For 7 films with (100) faces, the table reports ionisation energy and band gap. All entries come from PBE0 calculations run in the unnamed plane-wave code. Prior to these calculations, PBE was used to relax the structures.

| crystal | crystal structure | film | ionisation energy (eV) | band gap (eV) |
|---|---|---|---|---|
| YScInN3(100) | Imm2 | 10.0 Å | 4.6 | 1.5 |
| Y2ScInN4(100) | I4/mmm | 4.8 Å | 4.1 | 2.0 |
| MgCoO2(100) | Pmn2_1 | 9.8 Å | 6.1 | 3.7 |
| ZrTi3O8(100) | Cmmm | 9.9 Å | 8.8 | 3.7 |
| SrCaTi2O6(100) | I-42m | 10.9 Å | 7.6 | 4.9 |
| Sr2TiSnO6(100) | I4/m | 11.3 Å | 7.6 | 4.9 |
| ScPO4(100) | I-4 | 11.4 Å | 8.1 | 5.2 |

Crystals with a higher ionisation energy mostly have a larger band gap as well, though not without exceptions. ZrTi3O8(100) and SrCaTi2O6(100) run against this tendency: ZrTi3O8(100) has the higher ionisation energy of the two (8.8 eV against 7.6 eV), yet its band gap is smaller (3.7 eV against 4.9 eV).